The mean nearest-neighbour distance and work function of films with (110) faces as calculated

Below are 10 films with (110) faces with their mean nearest-neighbour distance and work function. All values are calculated, with r2SCAN in the unnamed plane-wave code.

| crystal | crystal structure | film | mean nearest-neighbour distance (Å) | work function (eV) |
|---|---|---|---|---|
| VO2(110) | P4_2/mnm | 6.4 Å | 1.80 | 5.6 |
| SrCu2N2(110) | P2/m | 10.0 Å | 2.00 | 3.5 |
| TiTaC2(110) | P4/mmm | 13.3 Å | 2.15 | 3.8 |
| TiVSi2Ge2(110) | F222 | 8.2 Å | 2.49 | 4.1 |
| Cu5Pd2(110) | – | 9 Å, Pd at the surface | 2.52 | 4.7 |
| MoSi2(110) | I4/mmm | 6.8 Å | 2.55 | 4.2 |
| Zn2CdCu2AgPt2(110) | – | 9 Å, Cd at the surface | 2.59 | 4.6 |
| Al2Cu3Sn10(110) | – | 8 Å, Al at the surface | 2.62 | 4.3 |
| Sc5NiAg4(110) | P4/mmm | 4.6 Å | 2.68 | 3.4 |
| Ti2AlGa(110) | Pmmm | 4.6 Å | 2.75 | 4.4 |

There is no clear tendency linking the mean nearest-neighbour distance with the work function among these crystals. Of the crystals listed, Ti2AlGa(110) has the largest mean nearest-neighbour distance (2.75 Å) and VO2(110) the smallest mean nearest-neighbour distance (1.80 Å).